Crystals of three elements: density and mean nearest-neighbour distance

The table below lists the density and mean nearest-neighbour distance of 14 crystals of three elements, calculated with PET-OMAD-S in UPET. The mean atomic mass is derived from the formula alone and does not come from the calculations.

```
crystal   structure  density (g/cm³)  mean atomic mass (u)  mean nearest-neighbour distance (Å)
LaGa2Ni        Cmmm            7.309                  84.3                                2.603
Na3IO         Pm-3m            3.442                  42.4                                2.531
La3CI5          P-1            5.417                 118.1                                2.776
Sn4Te3Se      Pm-3m            6.489                 117.1                                3.106
ZrSiC2       P6_3mc            4.495                  35.8                                1.957
AlMoN2         P3m1            5.687                  37.7                                1.898
Ta3VO10          Pm            6.715                  53.8                                1.854
MgZnO2     I4_1/amd            5.293                  30.4                                2.104
InNi2Sn     Heusler            9.629                  87.7                                2.699
Si2SnC           Cm            4.447                  46.7                                2.069
VZn3N3     P6_3/mmc            5.770                  41.3                                1.872
Ta2NbN3       P-6m2           12.912                  82.8                                2.210
WSO6         P4/mmm            5.432                  39.0                                1.750
GeSn3C2      P6_3mc            6.454                  75.5                                2.262
```

Sn4Te3Se shows the largest mean nearest-neighbour distance, 3.106 Å, whereas WSO6 shows the smallest, 1.750 Å. Crystals with a higher mean atomic mass tend to have a larger mean nearest-neighbour distance as well. The tendency does not hold for Ta3VO10 and MgZnO2. Although the mean atomic mass of Ta3VO10 is higher (53.8 u, compared with 30.4 u), its mean nearest-neighbour distance of 1.854 Å is smaller than the 2.104 Å of MgZnO2.